### Calculated maximum shift of a host atom and defect formation energy of selenium vacancies

This memo collects calculated maximum shift of a host atom and defect formation energy for 11 selenium vacancies. The calculations were run with SevenNet-l3i5 in SevenNet.

```
crystal     crystal structure                                                               defect  max. shift of a host atom (Å)  defect formation energy (eV)
WSeS                        –                                  Se vacancy, sheet, cell of 35 atoms                           0.11                          1.98
SrSe                   I4/mmm  Se vacancy, +3% biaxial strain in the (001) plane, cell of 31 atoms                           0.16                         −0.43
SnSe2                       –                                  Se vacancy, sheet, cell of 35 atoms                           0.31                         −0.36
GeSe2                       –                                  Se vacancy, sheet, cell of 35 atoms                           0.32                         −0.19
MgPbTeSe                  R3m                                         Se vacancy, cell of 27 atoms                           0.39                          2.10
Na2Li2TeSe                R3m                                         Se vacancy, cell of 23 atoms                           0.62                          2.94
Zn5Se2S3                   Cm                           Se vacancy (site 2 of 2), cell of 29 atoms                           0.71                          3.41
Zn2SeS                  P-4m2                                         Se vacancy, cell of 31 atoms                           0.72                          3.56
MgZnSe2                   R3m                 Se vacancy (next to 3 Mg and 1 Zn), cell of 27 atoms                           0.92                          3.88
MgZn3CdSe5               Imm2                           Se vacancy (site 2 of 5), cell of 29 atoms                           1.00                          3.58
Ga2Se3                 I4_1md                           Se vacancy (3-fold site), cell of 39 atoms                           1.13                          0.83
```

In most cases, a larger maximum shift of a host atom goes together with a higher defect formation energy. Compare the Se vacancy in Ga2Se3 and the Se vacancy in Zn5Se2S3: the maximum shift of a host atom is larger for the Se vacancy in Ga2Se3 (1.13 Å as opposed to 0.71 Å), yet the defect formation energy of the Se vacancy in Ga2Se3 is lower, at 0.83 eV against 3.41 eV. The largest maximum shift of a host atom in the table belongs to the Se vacancy in Ga2Se3 (1.13 Å), and the smallest belongs to the Se vacancy in WSeS (0.11 Å). The defects are neutral, and their energies are given for atoms exchanged with the pure elements.